Below are 12 crystals of space group F-43m. The columns give their density of states near the Fermi level and formation energy. These values come from PBE calculations in CP2K.

| crystal | DOS within 0.2 eV of the Fermi level (states/eV per atom) | formation energy (eV/atom) |
|---|---|---|
| ScTaV4 | 2.29 | 0.12 |
| HfRu5 | 1.74 | 0.12 |
| TiTaNi4 | 1.34 | -0.30 |
| TiCoPtMo | 1.14 | -0.23 |
| TiCu2Ag | 0.85 | 0.07 |
| AlNiWMo | 0.83 | 0.00 |
| TaNbW2 | 0.70 | -0.07 |
| LuYMgOs | 0.59 | -0.12 |
| Mg2AuGe | 0.51 | -0.12 |
| SrCaHfAlO6 | 0.44 | -3.00 |
| SrCaHfBiO6 | 0.22 | -2.41 |
| LiMgPdSb | 0.16 | -0.56 |

Among the crystals here, 3 contain hafnium. For these, the formation energy averages -1.76 eV/atom. For all others it averages -0.13 eV/atom. Crystals with a higher density of states near the Fermi level mostly have a higher formation energy as well. This is a tendency, not a strict rule. An exception: TiTaNi4 has a density of states near the Fermi level of 1.34 states/eV per atom, above the 0.70 states/eV per atom of TaNbW2. Its formation energy, -0.30 eV/atom, is lower than the -0.07 eV/atom of TaNbW2.